Table of crystals of space group P-4m2 that contain nickel with their band gap and formation energy

The table lists the band gap and formation energy of 6 crystals of space group P-4m2 that contain nickel, calculated with r2SCAN in the unnamed plane-wave code. Unlike the other columns, the mean atomic mass comes from the formula alone, not from the calculations.

| crystal | band gap (eV) | mean atomic mass (u) | formation energy (eV/atom) |
|---|---|---|---|
| NbV5Ni2 | 0.00 | 58 | −0.1179 |
| In2Ni2SnSb | 0.00 | 98 | −0.1654 |
| La2GaNiSb4 | 0.00 | 112 | −0.7442 |
| Hf2NiPtGe2 | 0.47 | 126 | −0.9143 |
| Zr4Hf2Ni3Pt3Ge6 | 0.54 | 107 | −0.9536 |
| Zr2NiPtGe2 | 0.59 | 97 | −0.9734 |

When we move to crystals whose band gap is larger, the formation energy mostly becomes lower. On average, the band gap is 0.53 eV for the 3 crystals that contain germanium and 0.00 eV for the rest.